**Elastic constant C12 and lattice parameter a of crystals with the fluorite structure**

This table lists 18 crystals with the fluorite structure with their elastic constant C12 and lattice parameter a. All values were calculated with r2SCAN in VASP.

```
crystal  C12 (GPa)  a (Å)
LuH2            62  4.989
SnO2            62  5.075
SrCl2           19  6.993
ZrSe2           46  6.584
CdF2            77  5.404
GeSn2           47  6.918
IrSn2          104  6.374
SrBr2           15  7.409
ZrS2            48  6.255
AuBi2           61  7.026
SrI2             9  8.044
TiO2            86  4.801
CoGe2          115  5.597
ScH2            61  4.771
BaCl2           21  7.373
HgSn2           49  7.015
NiGe2          101  5.681
YH2             60  5.198
```

At the top end of the lattice parameter a range stands SrI2 with 8.044 Å. The bottom end is ScH2 with 4.771 Å. Crystals with a larger lattice parameter a mostly have a lower elastic constant C12, though not every pair follows this. For IrSn2 and ScH2 the tendency is reversed: lattice parameter a 6.374 Å against 4.771 Å, elastic constant C12 104 GPa against 61 GPa, so IrSn2 has the larger lattice parameter a but the higher elastic constant C12. Similar lattice parameter a (6.374 Å for IrSn2, 6.255 Å for ZrS2) goes here with a clearly different elastic constant C12 (104 GPa and 48 GPa). For the crystals that contain strontium, 3 in number, the mean lattice parameter a is 7.482 Å. The rest come to 5.937 Å.